Here are 10 films that contain palladium with their work function and density of states near the Fermi level. The values were calculated with LDA, using Quantum ESPRESSO. Before these calculations, the structures were relaxed with PBEsol, which is a different method from the one used for the values here.

```
crystal           crystal structure                     film  work function (eV)  DOS within 0.2 eV of the Fermi level (states/eV per atom)
Sc2InNiPd(100)                    –   7 Å, Pd at the surface               3.757                                                       0.72
Li5Cd2Pd7(11-20)                  –  10 Å, Cd at the surface               4.601                                                       0.37
Ni3PdSi4(001)                     –  11 Å, Pd at the surface               4.747                                                       0.32
PdTe(11-20)                       –  10 Å, Pd at the surface               4.914                                                       0.59
FeNiPd(010)                    Imm2                    7.0 Å               4.931                                                       1.18
CuAu2Pd3(11-20)                   –   8 Å, Cu at the surface               5.134                                                       0.88
PdRu2(0001)                       –  13 Å, Pd at the surface               5.416                                                       1.04
Pd2Rh3(111)                       –  11 Å, Pd at the surface               5.449                                                       1.34
AuPd(11-20)                       –   8 Å, Au at the surface               5.498                                                       0.94
PdRh(0001)                        –   9 Å, Pd at the surface               5.518                                                       1.62
```

PdRh(0001) has the highest density of states near the Fermi level in the table, at 1.62 states/eV per atom. The lowest density of states near the Fermi level belongs to Ni3PdSi4(001), at 0.32 states/eV per atom. The density of states near the Fermi level and the work function mostly move together in this table, with a higher density of states near the Fermi level usually meaning a larger work function. The tendency does not hold for Sc2InNiPd(100) and Ni3PdSi4(001). Although Sc2InNiPd(100) has a higher density of states near the Fermi level (0.72 states/eV per atom against 0.32 states/eV per atom), its work function (3.757 eV) is smaller than that of Ni3PdSi4(001) (4.747 eV).